The table lists the formation energy and density of states at the Fermi level of 7 crystals of space group P4/mmm, calculated with LDA in Quantum ESPRESSO 7.5. The mean atomic mass in the table is not a result of the calculations. It follows directly from the chemical formula.

| crystal | mean atomic mass (u) | formation energy (eV/atom) | DOS at the Fermi level (states/eV per atom) |
|---|---|---|---|
| CsAu4Se3 | 145 | -0.08 | 0.380 |
| CsAg4Se3 | 100 | -0.30 | 0.379 |
| Y6SiPbC2 | 79 | -0.61 | 0.421 |
| Y6InPbC2 | 88 | -0.65 | 0.328 |
| La2AlRuO6 | 50 | -3.05 | 0.369 |
| La2AlFeO6 | 46 | -3.23 | 0.232 |
| BaSrTa2O6 | 68 | -3.28 | 0.226 |

Of all crystals listed, CsAu4Se3 has the highest formation energy (-0.08 eV/atom), while BaSrTa2O6 has the lowest formation energy (-3.28 eV/atom). On the whole, the formation energy and the mean atomic mass rise together, with a higher formation energy mostly matching a higher mean atomic mass. A departure from this pattern appears for Y6SiPbC2 and Y6InPbC2. The formation energy is higher for Y6SiPbC2 (-0.61 eV/atom) than for Y6InPbC2 (-0.65 eV/atom), yet the mean atomic mass is lower for Y6SiPbC2 (79 u) than for Y6InPbC2 (88 u). The mean formation energy is -3.19 eV/atom among the 3 crystals that contain oxygen and -0.41 eV/atom among the others.

The calculations say nothing about whether each of these crystals can be made. Several exist only on paper.